Layer spacing and mean nearest-neighbour distance of sheets that contain selenium

The layer spacing and mean nearest-neighbour distance of 6 sheets that contain selenium were calculated with PBEsol+D3(BJ), using GPAW, and are given in the table.

| crystal | form | layer spacing (Å) | mean nearest-neighbour distance (Å) |
|---|---|---|---|
| Al2SeS | 2 layers | 7.865 | 2.370 |
| GaSe | turned 180°, Se over Ga | 7.794 | 2.441 |
| Ga2TeSe | 2 layers | 7.859 | 2.488 |
| Ga2SeS | 2 layers | 7.540 | 2.394 |
| BiSbTeSe2 | parallel, Se over Se | 10.482 | 2.862 |
| In2SeS | parallel, S over a hollow | 7.984 | 2.562 |

BiSbTeSe2 has the largest mean nearest-neighbour distance at 2.862 Å. Al2SeS has the smallest mean nearest-neighbour distance at 2.370 Å. Crystals with a larger mean nearest-neighbour distance mostly have a larger layer spacing, with some exceptions. One exception: the mean nearest-neighbour distance of GaSe is larger than that of Al2SeS, 2.441 Å against 2.370 Å, yet its layer spacing, 7.794 Å, is smaller than 7.865 Å.